## Table: mean nearest-neighbour distances of crystals that contain lead

This table covers 19 crystals that contain lead. It shows mean nearest-neighbour distances. These were computed with PET-MAD-S 1.6, using UPET. The mean atomic mass does not depend on the method. It follows from the formula.

```
crystal        structure  mean atomic mass (u)  mean nearest-neighbour distance (Å)
TlPbI3              Cmcm                 158.5                                3.281
CaPb2               Pnma                 151.5                                3.258
Sn5PbTe6            C2/m                 130.5                                3.190
Pb4TeSe3             R3m                 149.2                                3.005
Li2InPb           P4/mmm                  84.0                                3.004
YAuPb       half-Heusler                 164.4                                2.945
LaAlPb            I4_1md                 124.4                                2.930
Li2AgPb            F-43m                  82.2                                2.904
Cd2Pb2Sb3P            C2                 129.4                                2.686
MgCu2PbTe4           I-4                 108.6                                2.652
Cd2PbS3            I-4m2                  88.0                                2.602
PbSeS             P4/mbm                 106.1                                2.534
Ge7Pb               Pmm2                  89.5                                2.503
NbSnPb2O6         P4/mmm                  72.2                                2.193
SrTiSnPbO6           R3m                  55.7                                2.112
NbAlPb2O6         P4/mmm                  63.0                                2.087
MoGePbO6            P312                  52.4                                1.974
HfSiGePbO8           P-1                  51.2                                1.867
PbBPF10            P-62m                  33.8                                1.600
```

TlPbI3 has the largest mean nearest-neighbour distance, at 3.281 Å. PbBPF10 has the smallest, at 1.600 Å. Compare mean atomic mass and mean nearest-neighbour distance. In most cases, the crystal with the higher mean atomic mass also has the larger mean nearest-neighbour distance. The tendency does not hold for Cd2Pb2Sb3P and Li2InPb. The mean atomic mass is 129.4 u for Cd2Pb2Sb3P and 84.0 u for Li2InPb. The mean nearest-neighbour distance is 2.686 Å for Cd2Pb2Sb3P and 3.004 Å for Li2InPb, so smaller for Cd2Pb2Sb3P.

A caveat: calculations of this kind cannot tell us if every crystal here can be made. Some are known only on paper.